## Calculated defect formation energy and maximum gap near the Fermi level for point defects in crystals that contain phosphorus

For 8 point defects in crystals that contain phosphorus, the defect formation energy and maximum gap near the Fermi level were calculated with r2SCAN using GPAW, and the results are given below.

```
crystal	crystal structure	defect	defect formation energy (eV)	max. gap near the Fermi level (eV)
In6As5P	Cm	In vacancy (site 6 of 6), cell of 23 atoms	4.05	0.344
Al5SbAs3P	Cm	Al vacancy (next to 1 As, 1 P and 2 Sb), cell of 29 atoms	3.26	0.360
In6SbAsP4	C222	In vacancy (next to 4 P), cell of 23 atoms	4.42	0.470
Al5B2P7	Imm2	P vacancy (next to 2 B), cell of 27 atoms	4.23	0.528
Al4AsP3	Cm	As-on-Al antisite (site 1 of 4), cell of 48 atoms	3.00	0.874
Al6PN5	Cm	Al vacancy (site 1 of 6), cell of 35 atoms	1.94	1.043
SiP	–	Si-on-P antisite (site 1 of 3), sheet, cell of 36 atoms	2.39	1.065
KPH2SO3	Cm	H vacancy, cell of 31 atoms	2.36	5.011
```

The In vacancy in In6SbAsP4 has the highest defect formation energy in the table, 4.42 eV, and the Al vacancy in Al6PN5 has the lowest, 1.94 eV. As a tendency, the maximum gap near the Fermi level decreases as the defect formation energy increases, so crystals with a higher defect formation energy mostly show a smaller maximum gap near the Fermi level. An exception is the In vacancy in In6SbAsP4, whose defect formation energy of 4.42 eV is higher than that of the In vacancy in In6As5P (4.05 eV), while its maximum gap near the Fermi level, 0.470 eV, is larger than that of the In vacancy in In6As5P, 0.344 eV. The Si-on-P antisite in SiP and the H vacancy in KPH2SO3 have nearly the same defect formation energy (2.39 eV and 2.36 eV) but clearly different maximum gaps near the Fermi level (1.065 eV and 5.011 eV). The 4 crystals that contain arsenic have a mean defect formation energy of 3.68 eV, while the others have one of 2.73 eV.

The defect energies are for neutral defects, with atoms exchanged with the pure elements.